The table holds the change in volume per atom, maximum gap near the Fermi level and distance to the site's neighbours of 13 point defects in crystals that contain nitrogen. All values are my own calculations with PBEsol, run in GPAW.

```
crystal,crystal structure,defect,change in volume (%),max. gap near the Fermi level (eV),mean distance to neighbours (Å)
Si2GeN4,P2_1/m,"Ce-doped, cell of 28 atoms",6.59,1.539,2.1088
Al5InN6,Cm,"Pb-doped, cell of 24 atoms",5.22,1.261,2.2557
Ge3N4,I-43d,8.33% Bi,4.27,0.228,2.1728
BaCSNCl,P2_1/m,25% As,2.86,1.397,1.6998
Si3N4,I-43d,12.5% C,2.24,2.590,1.8214
Si3Ge3N8,Cc,"C-doped, cell of 28 atoms",1.04,2.128,1.8633
Zr3Si3N8,R3,"C-doped, cell of 28 atoms",-0.12,1.307,2.1245
Y2ScInN4,R-3m,"Hf-doped, cell of 32 atoms",-0.20,0.706,2.2707
Ge2SiN4,Imma,"Al-doped, cell of 28 atoms",-0.41,2.364,1.9773
AlBN2,P-4m2,"Si-doped, −1% biaxial strain in the (001) plane, cell of 32 atoms",-0.77,2.957,1.7533
ScInN2,R-3m,"25% Ti, +1.6% biaxial strain in the (0001) plane",-1.64,0.795,2.2236
Sc3InN4,Pmmm,"Al-doped, cell of 32 atoms",-2.16,0.576,2.1561
B6PN5,P31m,25% C,-2.94,3.316,1.6124
```

Of all entries, B6PN5 with 25% C comes out with the largest maximum gap near the Fermi level (3.316 eV), while Ge3N4 with 8.33% Bi has the smallest (0.228 eV). Where the maximum gap near the Fermi level is larger, the distance to the site's neighbours tends to be smaller, with some exceptions. Compare Pb-doped Al5InN6 with Al-doped Sc3InN4: the first has the larger maximum gap near the Fermi level (1.261 eV against 0.576 eV) and still the larger distance to the site's neighbours (2.2557 Å against 2.1561 Å). A further exception appears when I compare Al-doped Ge2SiN4 with BaCSNCl with 25% As. Al-doped Ge2SiN4 has the larger maximum gap near the Fermi level of the two, 2.364 eV against 1.397 eV, yet the distance to the site's neighbours of Al-doped Ge2SiN4 is larger, with 1.9773 Å against 1.6998 Å for BaCSNCl with 25% As.